**Computed values of electron affinity and mean nearest-neighbour distance for films that contain selenium**

The table below lists the electron affinity and mean nearest-neighbour distance of 9 films that contain selenium, as calculated with PBEsol in VASP.

```
crystal          crystal structure    film  electron affinity (eV)  mean nearest-neighbour distance (Å)
HfPt2TeSe5(010)                 Cm   3.8 Å                     4.9                                 2.44
OsSe2(010)                    Pnnm  11.9 Å                     4.9                                 2.41
HgSe(110)              zinc blende   8.8 Å                     4.8                                 2.59
ZnHgSeS(11-20)                 R3m   8.1 Å                     4.5                                 2.37
Cd2SeS(11-20)                 P3m1   4.2 Å                     3.8                                 2.48
BeSe(110)              zinc blende  10.9 Å                     3.7                                 2.19
Mg3Se2S(010)                Cmc2_1   7.2 Å                     3.5                                 2.43
MgPbSe2(11-20)                R-3m   4.1 Å                     3.0                                 2.62
MgBeSe2(11-20)                P3m1  11.6 Å                     2.9                                 2.29
```

The mean nearest-neighbour distance and the electron affinity show no evident connection across these crystals. A similar mean nearest-neighbour distance does not imply a similar electron affinity: HfPt2TeSe5(010) and Mg3Se2S(010) have mean nearest-neighbour distances of 2.44 Å and 2.43 Å but electron affinities of 4.9 eV and 3.5 eV. At the upper end of the range of mean nearest-neighbour distances stands MgPbSe2(11-20) with 2.62 Å, and at the lower end BeSe(110) with 2.19 Å.